Here are 9 crystals with the rock-salt structure. Their density and lattice parameter a were calculated with CHGNet 0.3.0+D3(BJ) in the chgnet package.

```
crystal  density (g/cm³)  a (Å)
KCl                  2.0  6.269
LiCl                 2.2  5.045
AgCl                 5.7  5.509
AlN                  4.2  4.023
NaBr                 3.3  5.896
NaCl                 2.2  5.568
MgTe                 5.0  5.872
LiI                  4.5  5.833
SrSe                 4.6  6.224
```

The lattice parameter a ranges from 4.023 Å for AlN to 6.269 Å for KCl. There is no clear relation between the lattice parameter a and the density in this table.